We ran vdW-DF-cx in Quantum ESPRESSO on 6 crystals of space group R3m. What came out is the lattice parameter c and mean nearest-neighbour distance you see in the table. The mean atomic mass is here for reference. It's fixed by the formula, not computed.

| crystal | mean atomic mass (u) | c (Å) | mean nearest-neighbour distance (Å) |
|---|---|---|---|
| ZnSiN2 | 30 | 15.52 | 1.7812 |
| ZnGeN2 | 42 | 15.78 | 1.8767 |
| Al2SeS | 41 | 24.14 | 2.3884 |
| WSeS | 98 | 18.92 | 2.4521 |
| MgZnSe2 | 62 | 20.16 | 2.4778 |
| In2SeS | 85 | 24.58 | 2.5908 |

Put the mean nearest-neighbour distance next to the lattice parameter c. Mostly, when one goes up, so does the other. Here's an exception. The mean nearest-neighbour distance of WSeS, 2.4521 Å, is larger than the 2.3884 Å of Al2SeS. Even so, the lattice parameter c of WSeS is smaller: 18.92 Å, where Al2SeS has 24.14 Å.